Crystals of space group P3m1 that contain arsenic: minimum optical phonon frequency, Young's modulus and elastic constant C11

The table below lists minimum optical phonon frequency, Young's modulus and elastic constant C11 for 16 crystals of space group P3m1 that contain arsenic. All values are calculated, using PET-OMAD-S in UPET 0.3.1.

```
crystal	min. optical phonon at Γ (cm⁻¹)	Young's modulus (GPa)	C11 (GPa)
Li2Ga2InAs	48.7	42.75	72.98
In4SbAs3	29.6	56.78	78.86
In3SbAs2	31.6	56.56	80.88
AlIn4BAs6	28.2	64.48	86.72
Al2GaBiAs2	39.6	67.63	89.25
Ga5InAs5N	33.6	57.91	89.93
Al4Sb3As	42.3	74.20	95.28
Al2GaSb2As	41.9	74.56	98.57
Al2In6AsP7	27.4	82.06	109.88
In6AsPN4	32.5	85.71	129.98
Al2GaAs2P	56.9	97.02	130.35
Ga2AsP	60.2	101.12	131.01
Al6AsPN4	49.1	102.80	161.83
Al5GaAs2N4	48.1	129.87	172.55
Ga6AsPN4	54.8	153.24	186.96
GaB3As2N2	104.6	175.41	236.13
```

Elastic constant C11 and Young's modulus tend to go together. Where the elastic constant C11 is higher, the Young's modulus is usually higher too. In3SbAs2 and In4SbAs3 go against this. In3SbAs2 has the higher elastic constant C11 of the two (80.88 GPa against 78.86 GPa), but its Young's modulus is lower: 56.56 GPa against 56.78 GPa. The series Al6AsPN4 102.80 GPa, Ga6AsPN4 153.24 GPa, In6AsPN4 85.71 GPa changes just one element, down a group. Here the Young's modulus neither rises nor falls steadily.